# Properties of films that contain oxygen: electron affinity, minimum direct gap and ionisation energy

For 10 films that contain oxygen, the electron affinity, minimum direct gap and ionisation energy were computed with HSE06 using VASP 6.6.1, and the results are given in the table. Structural relaxation preceded the calculations and was carried out with PBE.

| crystal | crystal structure | film | electron affinity (eV) | minimum direct gap (eV) | ionisation energy (eV) |
|---|---|---|---|---|---|
| LaLuO3(11-20) | P3m1 | 7.5 Å | 1.20 | 4.19 | 5.1 |
| TiSnO4(110) | I4_1md | 9.5 Å | 5.06 | 3.86 | 8.9 |
| PbAs2O6(11-20) | P-31m | 10.0 Å | 4.05 | 4.23 | 8.3 |
| SiO2(110) | C222_1 | 13.2 Å | 4.41 | 3.19 | 7.6 |
| Cu3AgO2(0001) | R-3m | 9.2 Å | 4.09 | 2.17 | 6.2 |
| TiO2(101) | rutile | 7.5 Å | 4.15 | 3.34 | 7.5 |
| Mg2ZnO3(001) | – | 9 Å, Mg at the surface | 2.70 | 2.75 | 5.5 |
| ZnO(110) | rock salt | 10.7 Å | 4.77 | 1.44 | 6.1 |
| HfTiO4(100) | P2_1 | 4.9 Å | 4.22 | 4.30 | 8.4 |
| Cs2O(11-20) | R-3m | 6.4 Å | 1.42 | 1.43 | 2.9 |

Values of the electron affinity extend from 5.06 eV in the case of TiSnO4(110) to 1.20 eV in the case of LaLuO3(11-20). Across the table, the ionisation energy is usually higher where the electron affinity is larger. Compared with PbAs2O6(11-20), ZnO(110) has a larger electron affinity (4.77 eV versus 4.05 eV) but a lower ionisation energy (6.1 eV versus 8.3 eV), contrary to the general pattern. The 3 crystals that contain titanium have a mean electron affinity of 4.48 eV, compared with 3.23 eV for the rest.